In this section I turn to 9 crystals of space group P-6m2. Their Poisson's ratio, volume per atom and Debye temperature, as listed below, come from calculations with PBEsol that I carried out in VASP.

```
crystal     Poisson's ratio  volume per atom (Å³)  elastic Debye temperature (K)
Ta2W3C5                0.24                 10.69                         584.34
ScV2BrN2               0.31                 12.66                         508.00
LuY2ScO6               0.31                 13.89                         470.47
Zn3Pd                  0.35                 14.16                         288.68
WP2                    0.28                 16.18                         415.17
Li2Be2SbAs             0.21                 17.02                         372.83
SiSn                   0.25                 26.87                         314.05
CsZnP                  0.23                 27.33                         254.79
CsSr2AsCl2             0.28                 33.21                         192.18
```

The volume per atom ranges from 10.69 Å³ for Ta2W3C5 to 33.21 Å³ for CsSr2AsCl2. A larger volume per atom goes, in most cases, with a lower Debye temperature. Consider Li2Be2SbAs and Zn3Pd. The volume per atom is 17.02 Å³ for Li2Be2SbAs and 14.16 Å³ for Zn3Pd, so Li2Be2SbAs has the larger volume per atom. Its Debye temperature, however, is higher: 372.83 K, as against 288.68 K.